# Table of defect formation energy and maximum gap near the Fermi level: point defects in crystals that contain tellurium

Here we compare 14 point defects in crystals that contain tellurium by their defect formation energy and maximum gap near the Fermi level. The values are not measured but calculated, with rev-vdW-DF2 in Quantum ESPRESSO 7.5.

| crystal | crystal structure | defect | defect formation energy (eV) | max. gap near the Fermi level (eV) |
|---|---|---|---|---|
| Sb4Te2Se3S | Cm | Se vacancy (site 3 of 3), cell of 29 atoms | 1.6 | 0.501 |
| SnSb2Te4 | R-3m | Sn vacancy, cell of 27 atoms | 1.1 | 0.453 |
| SnPb4Te2S3 | R3m | Pb vacancy (site 1 of 4), cell of 29 atoms | 1.8 | 0.439 |
| WTeSe | P-3m1 | Se vacancy, cell of 23 atoms | 3.4 | 0.411 |
| WMoTeSe3 | P3m1 | Se-on-Te antisite (next to 3 W), cell of 36 atoms | -1.0 | 0.408 |
| ScGe2SbTe5 | P3m1 | Ge-on-Te antisite (next to 6 Ge), cell of 36 atoms | 1.6 | 0.340 |
| GeBi3SbTe7 | P3m1 | Te-on-Bi antisite (site 1 of 3), cell of 36 atoms | 1.3 | 0.321 |
| Ge2Sb2Te5 | P-3m1 | Te vacancy (next to 3 Ge and 3 Sb), cell of 35 atoms | 2.0 | 0.320 |
| Mo2TeSe3 | P3m1 | Mo-on-Se antisite (site 2 of 3), cell of 24 atoms | 4.7 | 0.318 |
| MgSnTeS | R3m | Te vacancy, cell of 27 atoms | 1.5 | 0.301 |
| Bi3TeSe2 | P3m1 | Se-on-Bi antisite (site 6 of 6), cell of 36 atoms | 1.8 | 0.286 |
| WMo3Te4S4 | Pm | S vacancy (site 1 of 4), cell of 23 atoms | 3.7 | 0.254 |
| SnBiSbTe4 | R3m | Te vacancy (next to 3 Sb), cell of 27 atoms | 1.7 | 0.229 |
| Ge2BiSb3Te8 | Pm | Te vacancy (site 6 of 8), cell of 27 atoms | 1.5 | 0.201 |

Ordering the crystals by defect formation energy does not bring any evident order to their maximum gap near the Fermi level. Looking down the column for defect formation energy, we find the highest value for the Mo-on-Se antisite in Mo2TeSe3 (4.7 eV) and the lowest for the Se-on-Te antisite in WMoTeSe3 (-1.0 eV). The defect energies are for neutral defects, with atoms exchanged with the pure elements.